Here we compare 8 crystals of the CsCl type. For each, the table gives the elastic constant C11, linear thermal expansion coefficient at 300 K and lattice parameter a. These were calculated with PET-OMAD-S, using UPET.

| crystal | C11 (GPa) | linear thermal expansion at 300 K (×10⁻⁶/K) | a (Å) |
|---|---|---|---|
| CaPd | 72.58 | 18.7 | 3.4672 |
| AlCo | 287.00 | 9.5 | 2.8221 |
| TaMo | 314.96 | 7.1 | 3.1950 |
| MgAu | 104.02 | 21.2 | 3.2542 |
| InNi | 150.90 | 19.6 | 3.1014 |
| YRh | 142.44 | 10.7 | 3.3798 |
| AlIr | 349.65 | 8.4 | 2.9890 |
| AlRh | 299.35 | 9.5 | 2.9697 |

The largest linear thermal expansion coefficient at 300 K in the table is that of MgAu. The smallest is that of TaMo. Crystals with a higher elastic constant C11 mostly have a smaller linear thermal expansion coefficient at 300 K. This is a tendency, not a strict rule. Compare MgAu with CaPd. The elastic constant C11 of MgAu is higher, 104.02 GPa against 72.58 GPa. But the linear thermal expansion coefficient at 300 K of MgAu is larger, 21.2 ×10⁻⁶/K against 18.7 ×10⁻⁶/K. The mean linear thermal expansion coefficient at 300 K is 9.1 ×10⁻⁶/K for the 3 crystals that contain aluminium. It is 15.5 ×10⁻⁶/K for the others.